### Point defects in crystals that contain molybdenum and their density of states near the Fermi level, distance to the site's neighbours and change in volume per atom

The table holds 17 point defects in crystals that contain molybdenum. It lists their density of states near the Fermi level, distance to the site's neighbours and change in volume per atom. The unnamed code was used to compute these with PBEsol.

```
crystal     crystal structure                      defect  DOS within 0.4 eV of the Fermi level (states/eV per atom)  mean distance to neighbours (Å)  change in volume (%)
MoP2                   Cmc2_1                      25% Ag                                                      0.327                             2.68                  5.26
MoB4                     Immm  Zn-doped, cell of 25 atoms                                                      0.149                             2.10                  3.73
Mo                        bcc                    6.25% Sr                                                      0.640                             2.80                  3.01
MoAs                 P6_3/mmc  Sb-doped, cell of 32 atoms                                                      0.491                             2.70                  2.86
Mo3P2C                    R32                    16.7% Ta                                                      0.380                             2.40                  1.64
ZrHf3Mo2N6                 R3  Pb-doped, cell of 48 atoms                                                      0.383                             2.54                  1.43
MoN                    P6_3mc                    12.5% Ir                                                      0.389                             2.24                  1.15
Sr2AlMoO6               Fm-3m  Ta-doped, cell of 40 atoms                                                      0.313                             1.97                  0.69
ReMoTe2S2                Imm2                    6.25% Sb                                                      0.417                             2.66                  0.55
WMoN2                    P3m1   C-doped, cell of 36 atoms                                                      0.661                             2.04                  0.47
Ir3Mo                P6_3/mmc                    16.7% Nb                                                      0.572                             2.74                  0.46
W3Mo2                  I4/mmm  Ta-doped, cell of 25 atoms                                                      0.487                             2.74                  0.45
AlMoB                    Cmcm                     5.56% W                                                      0.223                             2.34                 −0.01
Al5Mo                  P6_322   V-doped, cell of 36 atoms                                                      0.234                             2.76                 −0.22
Ta2WMoC4                 Amm2   N-doped, cell of 24 atoms                                                      0.483                             2.22                 −0.48
TiMo3Si2C2               P3m1                    8.33% Fe                                                      0.529                             1.95                 −1.23
WMoSi4                   Imma                      25% Mn                                                      0.180                             2.56                 −1.65
```

No clear link between the change in volume per atom and the distance to the site's neighbours appears in this table. Consider the 4 crystals that contain tungsten. On average their change in volume per atom is −0.30 %. The other crystals average 1.49 %. The change in volume per atom ranges from −1.65 % to 5.26 %. The low end is WMoSi4 with 25% Mn. The high end is MoP2 with 25% Ag.